Computed elastic constant C44 and bulk modulus for crystals of space group R-3m

Using VASP 6.6.1, the elastic constant C44 and bulk modulus of 9 crystals of space group R-3m were calculated with PBE. The results are tabulated below. No calculation is involved in the mean atomic mass, which is fixed by the formula.

| crystal | C44 (GPa) | bulk modulus (GPa) | mean atomic mass (u) |
|---|---|---|---|
| Bi | 6 | 29.67 | 208.98 |
| LuTlTe2 | 24 | 31.77 | 158.64 |
| CdPb3S4 | 27 | 57.08 | 107.78 |
| Hf5C2N3 | 197 | 256.04 | 95.85 |
| CsRbBr2 | 8 | 11.02 | 94.55 |
| LiInAg6O4 | 4 | 61.44 | 69.41 |
| InCuO2 | 18 | 120.09 | 52.59 |
| Sc3GaN4 | 95 | 199.26 | 32.58 |
| MgGeN2 | 122 | 185.11 | 31.24 |

Where the bulk modulus is higher, the elastic constant C44 is usually higher too. One exception is given by LiInAg6O4 and LuTlTe2, with values of bulk modulus of 61.44 GPa and 31.77 GPa and values of elastic constant C44 of 4 GPa and 24 GPa. Here the crystal with the higher bulk modulus, LiInAg6O4, has the lower elastic constant C44. Against the tendency as well, an elastic constant C44 of 18 GPa is computed for InCuO2, which is lower than the 27 GPa of CdPb3S4, although the bulk modulus of InCuO2 (120.09 GPa) is higher than that of CdPb3S4 (57.08 GPa). Averaged over the 3 crystals that contain nitrogen, the elastic constant C44 is 138 GPa. The remaining crystals average 14 GPa. At the top of the range in elastic constant C44 stands Hf5C2N3 with 197 GPa. At the bottom stands LiInAg6O4 with 4 GPa.